# Calculated density, volume per atom and band gap of crystals of three elements

Calculations with revPBE in GPAW were carried out for 9 crystals of three elements, and the resulting density, volume per atom and band gap are collected below.

| crystal | density (g/cm³) | volume per atom (Å³) | band gap (eV) |
|---|---|---|---|
| Sn2TeSe (R-3m) | 6.0 | 30.82 | 0.0 |
| GePb2C (R3m) | 7.8 | 26.58 | 0.0 |
| CaCd2As2 (P-3m1) | 5.4 | 25.47 | 0.2 |
| Al4As3P (Pmm2) | 3.2 | 23.25 | 1.4 |
| Nb4Cu3Ir (P4/mmm) | 10.1 | 15.54 | 0.0 |
| SiSnC2 (P-4m2) | 5.3 | 13.35 | 1.2 |
| MgNi3B (Pm-3m) | 6.0 | 11.78 | 0.0 |
| MgNi3C (Pm-3m) | 6.2 | 11.34 | 0.0 |
| AlInO3 (R3c) | 5.9 | 10.77 | 2.3 |

The highest density in the table is found for Nb4Cu3Ir (10.1 g/cm³), the lowest for Al4As3P (3.2 g/cm³). The band gap and the density tend to move in opposite directions, a larger band gap usually being accompanied by a lower density. The tendency does not hold for AlInO3 compared with SiSnC2. With band gap values of 2.3 eV and 1.2 eV, their densities are 5.9 g/cm³ and 5.3 g/cm³, so the density of AlInO3 is higher.

Measured band gaps are usually larger than those calculated with revPBE.